## Crystals of the CsCl type that contain tin, lattice parameter a and density

The numbers in this table are calculated, not measured: lattice parameter a and density for 8 crystals of the CsCl type that contain tin, from r2SCAN runs in VASP 6.6.1. The mean atomic mass is not a calculated result. It follows directly from the formula.

```
crystal  mean atomic mass (u)  a (Å)  density (g/cm³)
PtSn                      157   3.34           13.979
AuSn                      158   3.51           12.089
SnBi                      164   3.88            9.338
SnPb                      163   3.87            9.309
AgSn                      113   3.54            8.517
CuSn                       91   3.32            8.237
SnSb                      120   3.78            7.410
SiSn                       73   3.48            5.803
```

On the whole, crystals with a higher mean atomic mass also have a larger lattice parameter a, though not every pair follows this. Not every pair follows it. For PtSn the mean atomic mass is 157 u and for AgSn it is 113 u, but the lattice parameter a of PtSn (3.34 Å) is smaller than that of AgSn (3.54 Å). Of all crystals in the table, SnBi has the largest lattice parameter a (3.88 Å) and CuSn the smallest lattice parameter a (3.32 Å). Where only one element changes down a group, the lattice parameter a goes up at some steps and down at others: CuSn 3.32 Å, AgSn 3.54 Å, AuSn 3.51 Å.